## Computed band gap and density for crystals that contain bromine

The following table holds 9 crystals that contain bromine together with their band gap and density, all calculated by me with PBE in the unnamed plane-wave code.

| crystal | band gap (eV) | density (g/cm³) |
|---|---|---|
| CsCuAuBr3 (Ama2) | 1.046 | 5.0 |
| La4Sb2BrClF4 (Pmm2) | 0.190 | 6.0 |
| RbBr (rock salt) | 4.190 | 3.2 |
| Ag3HBr2 (P-3m1) | 0.649 | 6.8 |
| InBrO (Fddd) | 0.000 | 6.2 |
| RbBr (CsCl type) | 3.917 | 3.7 |
| BaBr2 (Pnma) | 4.418 | 4.6 |
| TlBr (rock salt) | 2.303 | 6.1 |
| CsAuBr3 (I4/mmm) | 0.771 | 5.1 |

I find the largest band gap for BaBr2 (4.418 eV) and the smallest for InBrO (0.000 eV). In most cases, the crystal with the larger band gap has the lower density. Not every pair follows this. For TlBr the band gap is 2.303 eV and for CsAuBr3 it is 0.771 eV, so TlBr has the larger band gap, yet the density of TlBr, 6.1 g/cm³, is higher than that of CsAuBr3, 5.1 g/cm³.